What follows are the calculated outward shift of the neighbours and maximum shift of a host atom of 11 point defects in crystals that contain zinc. The method was LDA, and the program was VASP 6.6.1.

| crystal | crystal structure | defect | mean outward shift of neighbours (Å) | max. shift of a host atom (Å) |
|---|---|---|---|---|
| ZnPd | R-3m | Zn-on-Pd antisite, cell of 32 atoms | -0.02 | 0.06 |
| ZnCd3S4 | P3m1 | Cd vacancy (site 3 of 3), −2.4% biaxial strain in the (0001) plane, cell of 31 atoms | -0.24 | 0.25 |
| MgZn2CdO4 | P3m1 | Zn-on-Cd antisite, cell of 32 atoms | -0.17 | 0.23 |
| MgZnCdHgTe4 | I-4 | Cd-on-Mg antisite, cell of 32 atoms | 0.02 | 0.02 |
| MgZnO2 | P3m1 | O vacancy (next to 1 Mg and 3 Zn), +1.5% biaxial strain in the (0001) plane, cell of 35 atoms | -0.11 | 0.22 |
| InGaZnO4 | R3m | O vacancy (next to 1 Ga and 3 In), cell of 27 atoms | -0.02 | 0.10 |
| ZnIn2S4 | – | In-on-Zn antisite, sheet, cell of 28 atoms | 0.15 | 0.22 |
| Zn2Cd2SeS3 | Pmm2 | S vacancy (next to 2 Cd and 2 Zn), cell of 31 atoms | -0.22 | 0.64 |
| Zr2Zn | I4/mmm | Zn vacancy, cell of 26 atoms | 0.01 | 0.19 |
| Ti4ZnSnN2 | P-6m2 | Zn-on-Sn antisite, cell of 32 atoms | -0.01 | 0.03 |
| ZnSiP2 | I-42d | P-on-Zn antisite, cell of 32 atoms | 0.04 | 0.05 |

At the top of the maximum shift of a host atom scale sits the S vacancy in Zn2Cd2SeS3, with 0.64 Å. At the bottom sits the Cd-on-Mg antisite in MgZnCdHgTe4, with 0.02 Å. There is a clear tendency here. The outward shift of the neighbours is usually smaller when the maximum shift of a host atom is larger. The In-on-Zn antisite in ZnIn2S4 and the Zn-on-Sn antisite in Ti4ZnSnN2 go against this tendency. The In-on-Zn antisite in ZnIn2S4 has the larger maximum shift of a host atom, 0.22 Å against 0.03 Å. Yet its outward shift of the neighbours is larger, 0.15 Å against -0.01 Å. The Zn vacancy in Zr2Zn and the Zn-on-Pd antisite in ZnPd also go against the trend. The Zn vacancy in Zr2Zn has the larger maximum shift of a host atom, at 0.19 Å against 0.06 Å. Yet its outward shift of the neighbours of 0.01 Å is larger than the -0.02 Å of the Zn-on-Pd antisite in ZnPd. Crystals that contain sulfur number 3 here. They have a mean maximum shift of a host atom of 0.37 Å, while the others have one of 0.11 Å.